The ionisation energy, surface energy and mean nearest-neighbour distance of films that contain mercury

Below are 7 films that contain mercury. For each, the ionisation energy, surface energy and mean nearest-neighbour distance were calculated. The calculations used PBEsol in VASP.

| crystal | crystal structure | film | ionisation energy (eV) | surface energy (J/m²) | mean nearest-neighbour distance (Å) |
|---|---|---|---|---|---|
| Cd4HgS5(11-20) | R3m | 8.3 Å | 5.88 | 0.38 | 2.472 |
| CdHgTeSe(11-20) | R3m | 4.5 Å | 5.35 | 0.18 | 2.626 |
| MgCd2HgSe4(010) | Cm | 10.7 Å | 5.72 | 0.34 | 2.578 |
| MgBeHgS3(11-20) | P3m1 | 3.9 Å | 5.95 | 0.24 | 2.201 |
| Zn3CdHgS5(11-20) | R3m | 3.9 Å | 5.99 | 0.30 | 2.300 |
| ZnHgSe2(11-20) | R3m | 4.1 Å | 5.61 | 0.21 | 2.430 |
| K4HgP2(11-20) | R-3m | 8.4 Å | 2.81 | 0.32 | 2.824 |

Cd4HgS5(11-20) has the highest surface energy in the table, at 0.38 J/m². CdHgTeSe(11-20) has the lowest, at 0.18 J/m². No clear trend links the surface energy to the ionisation energy in these crystals. With 5.88 eV and 5.95 eV, the ionisation energy of Cd4HgS5(11-20) and MgBeHgS3(11-20) is nearly the same. The surface energy of Cd4HgS5(11-20) is 0.38 J/m², that of MgBeHgS3(11-20) is 0.24 J/m².